Computed values: ionisation energy, electron affinity and band gap of sheets that contain chlorine

Here we look at 11 sheets that contain chlorine. For each one, the table gives the ionisation energy, electron affinity and band gap as calculated with rSCAN using GPAW. As a preparation step, all crystal structures were relaxed with PBEsol.

| crystal | ionisation energy (eV) | electron affinity (eV) | band gap (eV) |
|---|---|---|---|
| YCl3 | 8.81 | 3.16 | 5.649 |
| CaZnCl4 | 8.36 | 3.45 | 4.907 |
| InCl3 | 8.61 | 3.99 | 4.618 |
| BiCl3 | 8.02 | 4.22 | 3.798 |
| CaHgCl4 | 8.11 | 4.80 | 3.307 |
| InCl | 5.51 | 2.49 | 3.023 |
| MnCdCl4 | 6.80 | 3.82 | 2.981 |
| MnCdBr2Cl2 | 6.70 | 3.87 | 2.829 |
| In4BrCl3 | 5.28 | 2.51 | 2.775 |
| In4Br3Cl | 4.99 | 2.56 | 2.429 |
| CoClO | 6.32 | 5.65 | 0.672 |

A quick scan shows that the band gap ranges from 0.672 eV for CoClO up to 5.649 eV for YCl3. Next, compare band gap and ionisation energy. In this table, a larger band gap usually goes along with a higher ionisation energy. Exceptions do occur, such as InCl compared with MnCdBr2Cl2. With 3.023 eV against 2.829 eV, InCl has the larger band gap, but its ionisation energy (5.51 eV) is lower than that of MnCdBr2Cl2 (6.70 eV).